Calculated maximum atomic spin moment, density of states near the Fermi level and density across crystals of space group P2/m that contain palladium

In what follows, 16 crystals of space group P2/m that contain palladium are compared by their maximum atomic spin moment, density of states near the Fermi level and density, all calculated with PBEsol in VASP.

| crystal | max. spin moment of an atom (μB) | DOS within 0.2 eV of the Fermi level (states/eV per atom) | density (g/cm³) |
|---|---|---|---|
| Mn3Ni2Pd | 3.613 | 0.621 | 8.43 |
| MnFeNi3Pd3 | 3.558 | 0.694 | 10.05 |
| FeNiPd2 | 3.019 | 1.001 | 10.47 |
| FeCoPd2 | 2.947 | 0.955 | 10.47 |
| FeCo2Pd | 2.708 | 0.886 | 9.82 |
| MnNiPd2O4 | 2.694 | 0.454 | 7.62 |
| MnPdTe2Se2 | 2.650 | 0.555 | 7.28 |
| CoNiPd2 | 1.943 | 1.356 | 10.77 |
| CoNiPdPt | 1.941 | 1.326 | 13.50 |
| Co4PdPt2Ir | 1.893 | 1.129 | 14.94 |
| Co4PdPt2Rh | 1.890 | 1.113 | 13.57 |
| Co4PdPt2Ru | 1.861 | 1.300 | 13.60 |
| FePdTe2Se2 | 0.912 | 0.698 | 7.63 |
| Ni2PdPt | 0.813 | 1.550 | 13.54 |
| Ni5Pd3 | 0.772 | 1.601 | 10.52 |
| Ni5Pd | 0.687 | 1.660 | 9.90 |

Broadly, the density and the density of states near the Fermi level move in the same direction: the higher the one, the higher the other, with some exceptions. For Co4PdPt2Rh, the density of 13.57 g/cm³ exceeds the 9.90 g/cm³ of Ni5Pd, yet its density of states near the Fermi level is lower, 1.113 states/eV per atom against 1.660 states/eV per atom, contrary to the trend.